Table of effective electron mass, band gap and effective hole mass for crystals that contain zinc

This table collects calculated effective electron mass, band gap and effective hole mass for 12 crystals that contain zinc, obtained with r2SCAN+D4 in VASP. The geometries used here come from an earlier relaxation with r2SCAN.

```
crystal	structure	electron mass (mₑ)	band gap (eV)	hole mass (mₑ)
ZnCd3Se4	P2_1	0.10	1.2	0.279
ZnCd9Hg2S12	Cm	0.14	1.3	0.357
Zn2Cd9HgS12	Cm	0.16	1.5	0.403
Mg3Zn2CdTe6	P3m1	0.14	1.6	0.404
MgZnSe2	R3m	0.16	2.2	0.416
ZnCd3S4	Cm	0.17	1.7	0.428
Mg3Zn2CdSe6	P3m1	0.16	1.8	0.516
Zn5Cd3S8	P3m1	0.21	1.7	0.638
Mg3Zn2CdO6	P3m1	0.33	1.4	1.276
SrZnO2	Pnma	0.34	2.8	1.663
Mg5ZnO6	P-6m2	0.38	3.3	2.921
Ca5ZnO6	P-6m2	0.49	2.7	3.540
```

Most crystals with a larger effective hole mass also show a larger band gap. Compared with MgZnSe2, Mg3Zn2CdO6 goes against the tendency. Its effective hole mass is larger (1.276 mₑ against 0.416 mₑ), but its band gap is smaller (1.4 eV against 2.2 eV). Mg5ZnO6 has the largest band gap in the set, 3.3 eV, while ZnCd3Se4 has the smallest band gap, 1.2 eV. Crystals that contain cadmium, 8 in number, have a mean band gap of 1.5 eV, while the rest average 2.8 eV. A calculated result does not prove that a crystal can be made. Some of the crystals in this set exist only on paper.